### Calculated gap between filled and empty levels and defect formation energy for point defects in crystals that contain sulfur

This page collects calculated gap between filled and empty levels and defect formation energy for 11 point defects in crystals that contain sulfur. The calculations used PBEsol in VASP.

| crystal | crystal structure | defect | gap between filled and empty levels (eV) | defect formation energy (eV) |
|---|---|---|---|---|
| HfNbS4 | – | Nb-on-Hf antisite, sheet, cell of 36 atoms | 0.00 | 1.3 |
| AlInS3 | P6_3/mmc | Li interstitial, cell of 31 atoms | 0.00 | −0.4 |
| Cu2ZnSnS4 | I-42m | Sn vacancy, cell of 31 atoms | 0.00 | 3.5 |
| Y2Se2S | P-6m2 | Y vacancy (6-fold site), −1% biaxial strain in the (0001) plane, cell of 34 atoms | 0.00 | 6.3 |
| Tl8Te3SeS4 | Cmm2 | Se-on-Te antisite (site 2 of 2), cell of 32 atoms | 0.00 | −0.2 |
| SnSO | P2_13 | Cu interstitial, cell of 25 atoms | 0.00 | 1.2 |
| Ge3TeSeS | P3m1 | Te-on-Se antisite, cell of 24 atoms | 0.22 | 0.5 |
| Cd4SeS3 | P3m1 | Se-on-S antisite (site 2 of 3), cell of 32 atoms | 0.74 | 0.2 |
| Zn3SeS2 | P3m1 | S-on-Zn antisite (site 5 of 6), cell of 36 atoms | 1.12 | 3.3 |
| Ga2TeS2 | I4_1md | S vacancy, cell of 29 atoms | 1.49 | 2.2 |
| Mo3Se2S4 | – | S-on-Se antisite (site 2 of 2), sheet, cell of 27 atoms | 1.72 | −0.4 |

We see no clear pattern between gap between filled and empty levels and defect formation energy in this set.

No charged defects are considered. Each energy is for atoms exchanged with the pure elements.